Sheets that contain tantalum: mean nearest-neighbour distance, layer spacing, density of states near the Fermi level and work function

This table collects mean nearest-neighbour distance, layer spacing, density of states near the Fermi level and work function for 8 sheets that contain tantalum, each calculated with PBE+D3(BJ) in VASP 6.6.1.

| crystal | form | mean nearest-neighbour distance (Å) | layer spacing (Å) | DOS within 0.2 eV of the Fermi level (states/eV per atom) | work function (eV) |
|---|---|---|---|---|---|
| HfTaSn2S8 | 2 layers | 2.51 | 5.781 | 0.1 | 5.727 |
| TaBiSe2S2 | 2 layers | 2.57 | 6.102 | 0.2 | 5.529 |
| Ta2PdS6 | 2 layers | 2.40 | 5.740 | 0.2 | 5.458 |
| Ta2SnSe6 | 2 layers | 2.64 | 5.857 | 0.3 | 5.165 |
| Ta2PdSe6 | 2 layers | 2.53 | 6.095 | 0.2 | 5.110 |
| TaTe2 | 5 layers | 2.79 | 6.621 | 0.8 | 5.013 |
| HfTaSe4 | 2 layers | 2.61 | 6.108 | 0.4 | 4.838 |
| TaVTe4 | 2 layers | 2.72 | 6.574 | 0.5 | 4.491 |

The density of states near the Fermi level is highest for TaTe2 and lowest for HfTaSn2S8, at 0.8 states/eV per atom and 0.1 states/eV per atom respectively. As a rule, the entries with a higher density of states near the Fermi level are also those with a larger mean nearest-neighbour distance. Ta2PdS6 and HfTaSn2S8 go against this: Ta2PdS6 has the higher density of states near the Fermi level of the two (0.2 states/eV per atom against 0.1 states/eV per atom), yet its mean nearest-neighbour distance is smaller, 2.40 Å against 2.51 Å.